The table below lists the surface energy and mean nearest-neighbour distance of 16 films that contain titanium, all calculated at the PET-OMAD-S level with UPET 0.3.1.

| crystal | crystal structure | film | surface energy (J/m²) | mean nearest-neighbour distance (Å) |
|---|---|---|---|---|
| Ti2NbW3C6(010) | C2/m | 9.2 Å | 2.999 | 2.10 |
| TiSiC2(11-20) | P6_3mc | 6.4 Å | 1.924 | 1.87 |
| TiSnO4(110) | I4_1md | 4.7 Å | 0.980 | 1.88 |
| Ti2CN(11-20) | R-3m | 7.5 Å | 3.495 | 2.03 |
| Ti2InNi2(100) | P4_2/mnm | 13.7 Å | 1.947 | 2.49 |
| Ti3Nb2N5(110) | I4/mmm | 4.3 Å | 1.193 | 2.08 |
| TiMoC(11-20) | P3m1 | 4.5 Å | 3.247 | 2.03 |
| TiIn(110) | P4/mmm | 6.3 Å | 1.338 | 2.90 |
| TiAl2(010) | Cmmm | 6.1 Å | 1.713 | 2.72 |
| TiRu(110) | CsCl type | 17.2 Å | 2.612 | 2.60 |
| HfTiO4(110) | I4_1/amd | 4.8 Å | 1.024 | 1.87 |
| TiTaSi4(010) | P2_1/m | 5.3 Å | 1.839 | 2.47 |
| TiAlCoRh(110) | P4mm | 8.5 Å | 1.794 | 2.46 |
| TiNbC2(11-20) | R-3m | 7.7 Å | 3.652 | 2.10 |
| TiTa3(110) | Fm-3m | 4.7 Å | 2.323 | 2.65 |
| Ti2Pd(110) | I4/mmm | 6.6 Å | 1.954 | 2.65 |

The surface energy does not appear to follow the mean nearest-neighbour distance in any consistent way here. Although the mean nearest-neighbour distance of Ti2NbW3C6(010), 2.10 Å, is close to that of Ti3Nb2N5(110), 2.08 Å, their surface energies differ markedly, at 2.999 J/m² and 1.193 J/m².